## Results for crystals with the bcc structure: Fermi velocity, lattice parameter a and density of states near the Fermi level

For 7 crystals with the bcc structure, we calculated the Fermi velocity, lattice parameter a and density of states near the Fermi level with SCAN, using GPAW 26.7.0. The results are collected in the following table.

```
crystal  mean Fermi velocity (×10⁵ m/s)   a (Å)  DOS within 0.2 eV of the Fermi level (states/eV per atom)
Ti                                3.049  3.2425                                                      2.207
Nb                                5.765  3.2904                                                      1.474
Ta                                6.264  3.2785                                                      1.290
Pd                                5.059  3.1062                                                      1.206
Ni                                4.324  2.7593                                                      0.992
Fe                                4.025  2.8485                                                      0.899
Sb                               14.960  3.7405                                                      0.583
```

On the whole, a larger lattice parameter a tends to come with a higher Fermi velocity. An exception: Ti has a lattice parameter a of 3.2425 Å and Ni one of 2.7593 Å, so the lattice parameter a of Ti is larger. Even so, the Fermi velocity of Ti (3.049 ×10⁵ m/s) is lower than that of Ni (4.324 ×10⁵ m/s). The lattice parameter a is largest for Sb (3.7405 Å) and smallest for Ni (2.7593 Å).